The table lists the density and lattice parameter b of 17 crystals of space group Pm that contain phosphorus, calculated with LDA in SIESTA. The mean atomic mass needs no calculation of the crystal. The formula gives it.

| crystal | density (g/cm³) | mean atomic mass (u) | b (Å) |
|---|---|---|---|
| In3SbAsP | 5.5 | 95.4 | 4.323 |
| Cr3Ru3P2 | 8.9 | 65.1 | 2.795 |
| AlInAsP | 4.3 | 61.9 | 4.071 |
| Si3Sn3P8 | 3.6 | 49.2 | 3.689 |
| Ta3Ru3P2 | 12.9 | 113.5 | 3.421 |
| ZrHfNiP | 9.5 | 89.8 | 3.558 |
| Ru3W3P2 | 13.6 | 114.6 | 2.947 |
| Si3Ge3P8 | 3.2 | 39.3 | 3.595 |
| AgB3P3 | 3.4 | 33.3 | 4.084 |
| Ru3Mo3P2 | 9.8 | 81.6 | 2.930 |
| ZrHfIrP | 11.9 | 123.2 | 3.725 |
| Al2Ga2As3P | 4.3 | 56.1 | 3.957 |
| Al3Ga2InP6 | 3.5 | 43.4 | 3.892 |
| Ga2In2SbAsP2 | 5.2 | 78.5 | 4.128 |
| Al2Ga2Sb3P | 4.7 | 73.7 | 4.204 |
| ZrHfCoP | 9.6 | 89.9 | 3.556 |
| AlGaSbP | 4.3 | 62.4 | 4.078 |

Of these, Ru3W3P2 has the highest density (13.6 g/cm³) and Si3Ge3P8 the lowest density (3.2 g/cm³). Crystals with a higher density mostly have a higher mean atomic mass. Ru3Mo3P2 and In3SbAsP go against it. Although the density of Ru3Mo3P2 (9.8 g/cm³) is higher than that of In3SbAsP (5.5 g/cm³), its mean atomic mass (81.6 u) is lower than the 95.4 u of In3SbAsP. In3SbAsP has the heavier atoms yet is the less dense of the two. The reason is that they take up more room: the volume per atom is 28.7 Å³ for In3SbAsP against 13.8 Å³ for Ru3Mo3P2. The tendency fails for Cr3Ru3P2 and Ga2In2SbAsP2 too. With 8.9 g/cm³ against 5.2 g/cm³, the density of Cr3Ru3P2 is higher, yet its mean atomic mass, 65.1 u, is lower than the 78.5 u found for Ga2In2SbAsP2. Why is Ga2In2SbAsP2 less dense than Cr3Ru3P2 despite its heavier atoms? Each atom takes up more room, 24.9 Å³ against 12.2 Å³, and density is mean atomic mass divided by volume per atom.

Some of these crystals exist only on paper, and calculations like these do not show which can be made.